Each of the 16 silicon-doped crystals that contain arsenic in the table has been treated with PBEsol in GPAW, and the maximum gap near the Fermi level, change in volume per atom and distance to the site's neighbours given there are the results of these calculations.

```
crystal,crystal structure,defect,max. gap near the Fermi level (eV),change in volume (%),mean distance to neighbours (Å)
Al2InAsP2,P3m1,"Si-doped, cell of 24 atoms",0.7,0.712,2.4176
Li7VAs4,C2/c,"Si-doped, cell of 24 atoms",0.6,0.580,2.6308
AlGa5As6,Pm,"Si-doped, cell of 24 atoms",0.4,0.546,2.4210
AlGa2As3,P3m1,"Si-doped, cell of 36 atoms",0.5,0.395,2.4248
GaAs,zinc blende,"Si-doped, cell of 32 atoms",0.3,0.336,2.4097
AlGa2Sb2As,Imm2,"Si-doped, cell of 30 atoms",0.3,0.214,2.5420
AlGa4As5,R3m,"Si-doped, cell of 30 atoms",0.3,0.070,2.4013
Al5GaAs6,Pmm2,"Si-doped, cell of 24 atoms",0.9,0.057,2.4282
Al5Ga2As7,C2,"Si-doped, cell of 28 atoms",1.3,-0.042,2.4087
Al2GaAs3,P3m1,"Si-doped, cell of 24 atoms",1.0,-0.092,2.4245
Al3Ga2As5,R3m,"Si-doped, cell of 30 atoms",0.6,-0.117,2.3990
AlIn2AsP2,I-4m2,"Si-doped, cell of 30 atoms",0.8,-0.169,2.5410
AlGaSbAs,R3m,"Si-doped, cell of 28 atoms",0.4,-0.305,2.4380
B3SbAs2,P3m1,"Si-doped, cell of 24 atoms",0.6,-0.657,2.0579
AlB2AsP2,Imm2,"Si-doped, cell of 30 atoms",0.2,-0.961,2.2955
Al3SbAs2,Imm2,"Si-doped, cell of 30 atoms",0.7,-1.641,2.4521
```

Within this set, Si-doped Al2InAsP2 shows the largest change in volume per atom and Si-doped Al3SbAs2 the smallest. In this set, knowing the distance to the site's neighbours of a crystal says little about its change in volume per atom. The 4 crystals that contain antimony have a mean change in volume per atom of −0.597 %, compared with 0.110 % for the rest. Similar as they are in distance to the site's neighbours (2.4176 Å for Si-doped Al2InAsP2, 2.4380 Å for Si-doped AlGaSbAs), these two crystals are far apart in change in volume per atom (0.712 % and −0.305 %).